**A data brief on crystals that contain scandium: band gap and formation energy**

Listed here are 11 crystals that contain scandium together with their band gap and formation energy. The values come from PBEsol calculations run in VASP.

| crystal | band gap (eV) | formation energy (eV/atom) |
|---|---|---|
| YScTa2O8 (C2) | 3.75 | -3.2934 |
| ScAl2GaO6 (Pm) | 3.41 | -2.8758 |
| ScGaO3 (I4/mcm) | 2.52 | -2.4872 |
| LaSc2BiO6 (R32) | 1.85 | -3.0036 |
| Rb2ScAgCl6 (P4/mmm) | 1.69 | -1.7807 |
| Sc4AlGaN6 (C2/m) | 0.60 | -1.5792 |
| Y2Sc2BN5 (R3m) | 0.00 | -1.1854 |
| Sc2HfNbAg4 (Pmm2) | 0.00 | -0.0090 |
| ScPt2 (cubic Laves) | 0.00 | -0.9528 |
| Y3ScP4 (Pm-3m) | 0.00 | -1.6130 |
| Sc2ZnPt (Heusler) | 0.00 | -0.8262 |

The formation energy is highest for Sc2HfNbAg4 and lowest for YScTa2O8, with values of -0.0090 eV/atom and -3.2934 eV/atom. As a rule, the formation energy is lower where the band gap is larger, though the trend is not strict. For ScAl2GaO6 and LaSc2BiO6, the relation is reversed. The band gap of ScAl2GaO6 is larger (3.41 eV against 1.85 eV), but its formation energy is higher (-2.8758 eV/atom against -3.0036 eV/atom). Of the crystals listed, 4 contain oxygen. Their mean formation energy is -2.9150 eV/atom, compared with -1.1352 eV/atom for the others.